**Point defects in crystals that contain fluorine, calculated gap between filled and empty levels, maximum atomic spin moment and outward shift of the neighbours**

Below are gap between filled and empty levels, maximum atomic spin moment and outward shift of the neighbours for 13 point defects in crystals that contain fluorine. These are calculated values, obtained with PBEsol in GPAW.

```
crystal   crystal structure                                     defect  gap between filled and empty levels (eV)  max. spin moment of an atom (μB)  mean outward shift of neighbours (Å)
RbKAl2F8               Cmmm  F vacancy (site 3 of 3), cell of 23 atoms                                     0.791                              0.15                                 -0.02
CaCrF4               I4/mcm                F vacancy, cell of 23 atoms                                     0.745                              3.73                                 -0.12
K2AlF5               P4/mmm                K vacancy, cell of 31 atoms                                     0.000                              0.05                                  0.09
K2NiF4               I4/mmm               Ni vacancy, cell of 27 atoms                                     0.041                              1.23                                  0.25
NaPF6                   R-3                P vacancy, cell of 31 atoms                                     0.110                              0.63                                  0.02
Cs2MnF6               Fm-3m               Mn vacancy, cell of 35 atoms                                     0.327                              2.69                                 -0.01
BaSrF4               P4/mmm                F vacancy, cell of 23 atoms                                     0.345                              0.03                                  0.00
CaF2               fluorite               Ca vacancy, cell of 23 atoms                                     0.000                              0.14                                  0.15
MnNiF4                 Cmmm               Ni vacancy, cell of 23 atoms                                     0.000                              4.01                                  0.22
NaBF4                  Cmcm  F vacancy (site 1 of 2), cell of 35 atoms                                     1.675                              0.13                                 -0.08
Cs2PtF6               Fm-3m               Pt vacancy, cell of 35 atoms                                     0.000                              0.65                                 -0.06
KAlF4                P4/mbm                K vacancy, cell of 23 atoms                                     0.000                              0.06                                  0.27
RbKMg2F6             P4/mmm         K-on-Mg antisite, cell of 30 atoms                                     0.000                              0.11                                  0.25
```

Where the outward shift of the neighbours is larger, the gap between filled and empty levels is mostly smaller. The tendency does not hold for the P vacancy in NaPF6 and the Pt vacancy in Cs2PtF6. Here the P vacancy in NaPF6 has the larger outward shift of the neighbours, 0.02 Å against -0.06 Å, but a larger gap between filled and empty levels, 0.110 eV against 0.000 eV.